For 8 point defects in crystals that contain antimony, the density of states near the Fermi level and substitution energy were calculated with PBE, using VASP, and are collected in the table that follows.

```
crystal     crystal structure                      defect  DOS within 0.4 eV of the Fermi level (states/eV per atom)  substitution energy (eV)
Ti3Sb                   Pm-3n  Pb-doped, cell of 32 atoms                                                        1.5                     1.214
Hf3Sb                P6_3/mmc  Bi-doped, cell of 24 atoms                                                        1.0                     0.878
MnCoSb           half-Heusler  Ni-doped, cell of 24 atoms                                                        0.6                    −0.315
PtSb                NiAs type  Ga-doped, cell of 32 atoms                                                        0.5                     0.839
Cu3SbSe4                I-42m   I-doped, cell of 32 atoms                                                        0.5                     0.301
HfTiSbP                P6_3mc  Cl-doped, cell of 32 atoms                                                        0.4                     2.043
AlIn4Sb3N2                R3m  Te-doped, cell of 30 atoms                                                        0.2                    −0.588
CaZn2Sb2                P-3m1  Ag-doped, cell of 30 atoms                                                        0.1                     2.805
```

The substitution energy is highest for Ag-doped CaZn2Sb2, which reaches 2.805 eV, and lowest for Te-doped AlIn4Sb3N2, which has −0.588 eV. In this table, the density of states near the Fermi level and the substitution energy show no clear relation to each other. The energies quoted are those of neutral defects, for atoms exchanged with the pure elements.